### Computed mean nearest-neighbour distance, formation energy, minimum optical phonon frequency and maximum zone-centre phonon frequency without LO shift, crystals of four elements

The data set covers 7 crystals of four elements. Their mean nearest-neighbour distance, formation energy, minimum optical phonon frequency and maximum zone-centre phonon frequency without LO shift are computed values, from PBEsol calculations run in VASP.

| crystal | structure | mean nearest-neighbour distance (Å) | formation energy (eV/atom) | min. optical phonon at Γ (cm⁻¹) | max. phonon at Γ, no LO shift (cm⁻¹) |
|---|---|---|---|---|---|
| ScGaB2N4 | Cm | 1.6808 | −0.765 | 135 | 972.4 |
| ZrHfGe2O8 | P-4m2 | 1.9298 | −2.584 | 57 | 737.8 |
| Ba2LaTaO6 | Fm-3m | 2.2414 | −3.178 | −154 | 821.3 |
| AlTlAsP | Pmm2 | 2.4661 | −0.131 | 58 | 399.2 |
| AlCoNiIr | Pmmm | 2.5585 | −0.335 | 144 | 343.3 |
| MgTiNi2Bi2 | R3m | 2.5719 | −0.307 | 77 | 256.6 |
| Li2TlBiCl6 | Fm-3m | 2.9575 | −0.999 | −167 | 273.2 |

Sorting the table by mean nearest-neighbour distance shows that the maximum zone-centre phonon frequency without LO shift is mostly lower where the mean nearest-neighbour distance is larger, though not in every case. The trend does not hold for Ba2LaTaO6 and ZrHfGe2O8. Although Ba2LaTaO6 has the larger mean nearest-neighbour distance of the two (2.2414 Å versus 1.9298 Å), its maximum zone-centre phonon frequency without LO shift of 821.3 cm⁻¹ is higher than that of ZrHfGe2O8 (737.8 cm⁻¹). At 2.9575 Å, the mean nearest-neighbour distance of Li2TlBiCl6 is the largest in the table, whereas that of ScGaB2N4, at 1.6808 Å, is the smallest.

Please read any negative phonon frequency in the table as an imaginary one. It shows that the structure is not stable in this form.